### Band gap, mean nearest-neighbour distance and surface energy in a set of films with (11-20) faces

For 10 films with (11-20) faces the calculated band gap, mean nearest-neighbour distance and surface energy are given below. The calculations used PBEsol and were run in VASP.

```
crystal,crystal structure,film,band gap (eV),mean nearest-neighbour distance (Å),surface energy (J/m²)
AlBPN(11-20),R3m,9.5 Å,0.9,1.7154,1.63
Ge4SnTe4Se(11-20),R3m,6.3 Å,0.4,2.6598,0.45
AgPt(11-20),R-3m,9.7 Å,0.0,2.7063,1.79
Ag3Pd(11-20),P-6m2,7.0 Å,0.0,2.7293,1.35
SrMg2CO(11-20),P3m1,5.6 Å,0.0,2.1727,1.02
CoNiSbI(11-20),P3m1,3.9 Å,0.0,2.4818,0.42
Mg4GaBi(11-20),R-3m,9.3 Å,0.0,2.7277,0.63
AuPt(11-20),WC type,8.3 Å,0.0,2.6608,1.68
GePbC(11-20),P-3m1,3.9 Å,0.0,1.9764,0.80
Zr2CN(11-20),R-3m,8.2 Å,0.0,2.2035,3.18
```

Zr2CN(11-20) has the highest surface energy here, at 3.18 J/m², and CoNiSbI(11-20) the lowest, at 0.42 J/m². Knowing the surface energy of a crystal here says little about its band gap.